Formation energy, volume per atom and density of crystals that contain arsenic

The table lists formation energy, volume per atom and density for 6 crystals that contain arsenic, calculated at the PBE level with the unnamed plane-wave code.

| crystal | structure | formation energy (eV/atom) | volume per atom (Å³) | density (g/cm³) |
|---|---|---|---|---|
| Rb3As | P6_3/mmc | -0.27 | 44.92 | 3.1 |
| Mg6BiSbAs2 | Aem2 | -0.43 | 27.32 | 3.8 |
| Al2B2Sb3As | R3m | 0.31 | 22.83 | 4.7 |
| CdSnAsP | I2_12_12_1 | -0.13 | 27.74 | 5.0 |
| Ga5Sb2As3 | R3m | -0.24 | 26.22 | 5.2 |
| Zn6As3P | R-3m | 0.02 | 20.38 | 5.3 |

Extremes of formation energy: Al2B2Sb3As at 0.31 eV/atom and Mg6BiSbAs2 at -0.43 eV/atom. A larger volume per atom tends to go with a lower formation energy. The trend does not hold for Rb3As and Mg6BiSbAs2: with a larger volume per atom (44.92 Å³ against 27.32 Å³), Rb3As has a higher formation energy (-0.27 eV/atom against -0.43 eV/atom). Mg6BiSbAs2 and CdSnAsP match closely in volume per atom, at 27.32 Å³ and 27.74 Å³, yet their formation energies are -0.43 eV/atom and -0.13 eV/atom.

PBE usually yields slightly larger volumes than measured, hence slightly low densities. These calculations leave open whether all crystals can be made, and some are known only on paper.